## Point defects in crystals that contain lanthanum: calculated density of states near the Fermi level and defect formation energy

The table below gives the density of states near the Fermi level and defect formation energy for 9 point defects in crystals that contain lanthanum. All values were obtained from r2SCAN calculations carried out in VASP 6.6.1.

| crystal | crystal structure | defect | DOS within 0.4 eV of the Fermi level (states/eV per atom) | defect formation energy (eV) |
|---|---|---|---|---|
| Ba2LaTaCu2O8 | P4/mmm | O vacancy (next to 2 Ta), cell of 27 atoms | 0.14 | 5.5 |
| LaC2 | I4/mmm | La vacancy, cell of 23 atoms | 0.26 | 4.0 |
| LaB6 | Pm-3m | B vacancy, cell of 27 atoms | 0.16 | 2.8 |
| LaAl2Ru2B | P4/mmm | Ru-on-Al antisite, cell of 24 atoms | 0.50 | 2.5 |
| LaRh3B2 | P6/mmm | Rh-on-B antisite, cell of 36 atoms | 0.40 | 1.9 |
| LaIr3Ge2 | P6/mmm | Ir vacancy, cell of 35 atoms | 0.37 | 1.5 |
| LaBC | I4mm | C vacancy, cell of 23 atoms | 0.37 | 1.2 |
| LaPd2Sb2 | P4/nmm | O interstitial, cell of 31 atoms | 0.40 | -1.8 |
| LaS | rock salt | La vacancy, cell of 31 atoms | 0.51 | -2.4 |

The density of states near the Fermi level and the defect formation energy are inversely correlated: where the density of states near the Fermi level is higher, the defect formation energy is usually lower. Comparing the Ru-on-Al antisite in LaAl2Ru2B and the C vacancy in LaBC shows a deviation from this behaviour, since the Ru-on-Al antisite in LaAl2Ru2B combines a higher density of states near the Fermi level (0.50 states/eV per atom against 0.37 states/eV per atom) with a defect formation energy that is higher (2.5 eV against 1.2 eV). Among the crystals considered, the La vacancy in LaS has the highest density of states near the Fermi level (0.51 states/eV per atom), whereas the O vacancy in Ba2LaTaCu2O8 has the lowest density of states near the Fermi level (0.14 states/eV per atom).

The defects were treated as neutral, and their energies are referenced to atoms exchanged with the pure elements.